This entry collects the net spin moment per atom, work function and density of states near the Fermi level of 10 films that contain vanadium. The values are results of r2SCAN calculations performed with the unnamed plane-wave code. Before these calculations, the structures were relaxed with a different method, PBEsol.

```
crystal       crystal structure                     film  net moment per atom (μB)  work function (eV)  DOS within 0.2 eV of the Fermi level (states/eV per atom)
VWMo3C5(010)                  –   14 Å, V at the surface                     0.106                4.33                                                       0.23
Sr2VO4(001)              I4/mmm                   12.6 Å                     0.141                2.02                                                       0.33
BaSrVO4(001)                  –  13 Å, Ba at the surface                     0.142                1.24                                                       0.28
HfVO4(010)                    –   13 Å, O at the surface                     0.167                5.38                                                       0.17
HfVSe4(001)              P2_1/c                   11.9 Å                     0.169                5.38                                                       0.38
VWO4(100)                  Cmmm                   13.2 Å                     0.292                4.72                                                       0.30
VO2(100)                      –   11 Å, O at the surface                     0.333                5.96                                                       0.33
V5S2O8(100)                   –   11 Å, S at the surface                     0.339                6.12                                                       0.36
V2SeO3(100)                   –   9 Å, Se at the surface                     0.394                5.42                                                       0.31
VMnO4(100)                 Cmmm                   12.6 Å                     0.667                6.59                                                       0.25
```

The work function generally increases with the net spin moment per atom. Where the net spin moment per atom is larger, the work function is for the most part larger too. An exception is found in BaSrVO4(001) and VWMo3C5(010). The net spin moment per atom of BaSrVO4(001) is larger (0.142 μB against 0.106 μB), but its work function, at 1.24 eV, is smaller than that of VWMo3C5(010), at 4.33 eV.